Crystals that contain platinum, Grüneisen parameter and bulk modulus

For 11 crystals that contain platinum I calculated the Grüneisen parameter and bulk modulus with PET-OMAD-S, using UPET. The results are in the table below.

```
crystal     structure  Grüneisen parameter at 300 K  bulk modulus (GPa)
YPtBi    half-Heusler                           1.9                91.1
LiAl2Pt       Heusler                           1.7               120.9
Al3Pt           Pm-3n                           2.9               125.3
ScPt        CsCl type                           2.7               137.2
ZrPtGe   half-Heusler                           1.5               148.9
HfPtGe   half-Heusler                           1.5               157.0
ZrPtSi           Pnma                           2.0               178.1
AgPt3      Cu3Au type                           2.3               219.2
PdPt3      Cu3Au type                           2.7               254.4
Pt3Ir      Cu3Au type                           2.1               295.3
PtRh3      Cu3Au type                           2.5               298.5
```

Of all entries, PtRh3 has the highest bulk modulus, at 298.5 GPa, and YPtBi has the lowest, at 91.1 GPa. Knowing the Grüneisen parameter of a crystal here tells you little about its bulk modulus.